### Crystals that contain antimony: calculated effective hole mass and formation energy

The table lists the effective hole mass and formation energy of 7 crystals that contain antimony. All values were calculated with PBEsol in GPAW 26.7.0.

```
crystal,structure,hole mass (mₑ),formation energy (eV/atom)
Li6Sb2SeS5,P1,1.015,-0.922
Ca2SbBr,P-6m2,0.719,-1.325
ScPb2SbO6,P4/mmm,0.576,-1.873
Al5Sb2As3,Cm,0.320,-0.289
KBeSb,P6_3/mmc,0.280,-0.236
KLi2Sb,Heusler,0.231,-0.521
Al3InSb2As2,Amm2,0.109,-0.206
```

- The effective hole mass is largest for Li6Sb2SeS5, with 1.015 mₑ. It is smallest for Al3InSb2As2, with 0.109 mₑ.
- Crystals with a larger effective hole mass mostly have a lower formation energy. There are exceptions.
- Li6Sb2SeS5 does not fit the pattern when set beside ScPb2SbO6. Its effective hole mass is larger (1.015 mₑ against 0.576 mₑ). Its formation energy is higher (−0.922 eV/atom against −1.873 eV/atom).